**A look at work function, density of states near the Fermi level and surface energy in films that contain cadmium**

The table below lists the work function, density of states near the Fermi level and surface energy of 11 films that contain cadmium, all calculated with PBEsol in GPAW.

| crystal | crystal structure | film | work function (eV) | DOS within 0.2 eV of the Fermi level (states/eV per atom) | surface energy (J/m²) |
|---|---|---|---|---|---|
| Cd2NF(11-20) | R-3m | 3.5 Å | 4.606 | 0.347 | 0.89 |
| CdAuSn2(10-10) | P-3m1 | 3.9 Å | 4.392 | 0.531 | 0.51 |
| Cd2SnTeSe2(11-20) | P3m1 | 6.3 Å | 4.623 | 0.301 | 0.54 |
| CdSnAs2(11-20) | R-3m | 7.9 Å | 4.689 | 0.449 | 0.59 |
| Mg3Cd(111) | Cu3Au type | 12.7 Å | 3.909 | 0.462 | 0.62 |
| Ti4AlCdC2(11-20) | P-6m2 | 6.1 Å | 3.351 | 0.884 | 2.44 |
| TiCd(100) | P4/nmm | 8.6 Å | 3.910 | 1.061 | 1.42 |
| CdO(110) | rock salt | 6.6 Å | 5.067 | 0.207 | 1.33 |
| La2CdPd4Pb(10-10) | P-3m1 | 8.1 Å | 3.494 | 0.668 | 1.33 |
| CdAg3(0001) | P6_3/mmc | 4.8 Å | 4.579 | 0.359 | 0.89 |
| Mn2CdSi(110) | P4/mmm | 7.7 Å | 4.502 | 0.733 | 1.54 |

Of all the crystals here, TiCd(100) has the highest density of states near the Fermi level (1.061 states/eV per atom) and CdO(110) the lowest (0.207 states/eV per atom). There is a clear tendency here for a higher density of states near the Fermi level to come with a smaller work function. Compare Mn2CdSi(110) with Mg3Cd(111). Mn2CdSi(110) has a higher density of states near the Fermi level, 0.733 states/eV per atom against 0.462 states/eV per atom, and still its work function, at 4.502 eV, is larger than that of Mg3Cd(111), at 3.909 eV. The comparison of CdSnAs2(11-20) with Cd2NF(11-20) also goes against the trend. The density of states near the Fermi level of CdSnAs2(11-20) is higher (0.449 states/eV per atom versus 0.347 states/eV per atom), while its work function (4.689 eV) is larger than that of Cd2NF(11-20) (4.606 eV).